Calculations with SevenNet-0 in SevenNet 0.13.0 give the transverse speed of sound, shear modulus and lattice parameter a listed below for 14 crystals with the rock-salt structure.

```
crystal  transverse speed of sound (km/s)  shear modulus (GPa)  a (Å)
GaN                                  3.72                98.33  4.278
MoC                                  2.08                37.13  4.379
ZrC                                  4.84               152.29  4.723
ZrP                                  3.28                58.54  5.302
GaAs                                 2.23                31.21  5.357
HfGe                                 1.78                32.85  5.430
ZrGe                                 2.13                29.54  5.507
MgSe                                 2.81                32.31  5.513
RbF                                  1.85                12.60  5.727
YAs                                  2.52                34.55  5.844
SnS                                  1.93                18.54  5.850
ScSb                                 1.56                13.06  5.914
CaSe                                 2.56                24.37  5.964
RbCl                                 1.65                 7.19  6.713
```

The lattice parameter a broadly runs against the shear modulus: where the shear modulus is higher, the lattice parameter a is mostly smaller. One exception concerns YAs and GaAs. The shear modulus is higher for YAs (34.55 GPa) than for GaAs (31.21 GPa), while the lattice parameter a of YAs, at 5.844 Å, is larger than that of GaAs, at 5.357 Å. Among these crystals, the lattice parameter a of RbCl is the largest, at 6.713 Å. That of GaN is the smallest, at 4.278 Å.